**Maximum gap near the Fermi level and distance to the site's neighbours for a set of point defects in crystals that contain silicon**

The following table gives calculated values of maximum gap near the Fermi level and distance to the site's neighbours for 11 point defects in crystals that contain silicon. All values were obtained with PBE in CP2K.

| crystal | crystal structure | defect | max. gap near the Fermi level (eV) | mean distance to neighbours (Å) |
|---|---|---|---|---|
| Si2Ge3 | Cm | Sb-doped, cell of 30 atoms | 0.3 | 2.652 |
| Si8Ge3C5 | P-4 | B-doped, cell of 32 atoms | 0.3 | 2.083 |
| Si7Ge | P-43m | Al-doped, cell of 64 atoms | 0.4 | 2.427 |
| Si5Ge3 | P-43m | Ga-doped, cell of 32 atoms | 0.5 | 2.446 |
| Si4SnC5 | Cm | N-doped, cell of 30 atoms | 1.0 | 1.907 |
| Si3Ge3N8 | Pm | Sb-doped, cell of 28 atoms | 1.6 | 2.068 |
| Cd4SiSnO8 | F-43m | 25% Al | 0.7 | 2.061 |
| TiSiC2 | P3m1 | V-doped, cell of 36 atoms | 0.9 | 1.933 |
| SiO2 | P4_2/mnm | Al-doped, cell of 48 atoms | 4.9 | 1.872 |
| Si | diamond | As-doped, cell of 32 atoms | 0.5 | 2.445 |
| Si2Ge | P-3m1 | P-doped, +1% biaxial strain in the (0001) plane, cell of 24 atoms | 0.5 | 2.395 |

Crystals with a larger maximum gap near the Fermi level tend, on the whole, to have a smaller distance to the site's neighbours. One departure concerns Ga-doped Si5Ge3 and B-doped Si8Ge3C5. With a maximum gap near the Fermi level of 0.5 eV, Ga-doped Si5Ge3 exceeds B-doped Si8Ge3C5 (0.3 eV), while its distance to the site's neighbours, at 2.446 Å, is larger than that of B-doped Si8Ge3C5, at 2.083 Å. The comparison of Sb-doped Si3Ge3N8 with V-doped TiSiC2 likewise departs from the trend. Here Sb-doped Si3Ge3N8 exhibits the larger maximum gap near the Fermi level (1.6 eV versus 0.9 eV), yet its distance to the site's neighbours of 2.068 Å is larger than the 1.933 Å found for V-doped TiSiC2.